**Notes on formation energy and mean nearest-neighbour distance in crystals that contain tin**

For each of 11 crystals that contain tin, the formation energy and mean nearest-neighbour distance were calculated with HSE06, using the unnamed code, and are entered in the table.

\begin{tabular}{lrrr}
\hline
crystal & structure & formation energy (eV/atom) & mean nearest-neighbour distance (Å) \\
\hline
Ge3Sn2C & P3m1 & 0.4554 & 2.296 \\
SiSnP2 & I-42d & 0.0709 & 2.401 \\
CdCu2SnSe3S & Cm & -0.5111 & 2.417 \\
Ni4CuSn2Sb & I4/mmm & 0.1650 & 2.517 \\
CoAuSn & I4/mmm & 0.3030 & 2.649 \\
MnRu5Sn6 & C2/m & -0.1902 & 2.678 \\
Ag2SnTe2Se & Cmc2\_1 & -0.2446 & 2.687 \\
CuAuSn & I4/mmm & -0.1055 & 2.692 \\
AgPd2Sn & Heusler & -0.5313 & 2.790 \\
AuPdSn4 & P4/mmm & -0.2465 & 2.837 \\
SnPb6S7 & R-3m & -0.5376 & 2.968 \\
\hline
\end{tabular}

There is a general tendency here for a larger mean nearest-neighbour distance to go with a lower formation energy. Against the trend, CuAuSn has a formation energy of −0.1055 eV/atom, higher than the −0.5111 eV/atom of CdCu2SnSe3S, even though its mean nearest-neighbour distance of 2.692 Å is larger than the 2.417 Å of CdCu2SnSe3S. A further case: mean nearest-neighbour distance is 2.649 Å for CoAuSn and 2.401 Å for SiSnP2, so CoAuSn has the larger mean nearest-neighbour distance. Even so, the formation energy of CoAuSn (0.3030 eV/atom) is higher than that of SiSnP2 (0.0709 eV/atom). Range of mean nearest-neighbour distance: from 2.296 Å for Ge3Sn2C up to 2.968 Å for SnPb6S7. Similar mean nearest-neighbour distance, different formation energy: SiSnP2 has 2.401 Å and 0.0709 eV/atom, CdCu2SnSe3S has 2.417 Å and −0.5111 eV/atom.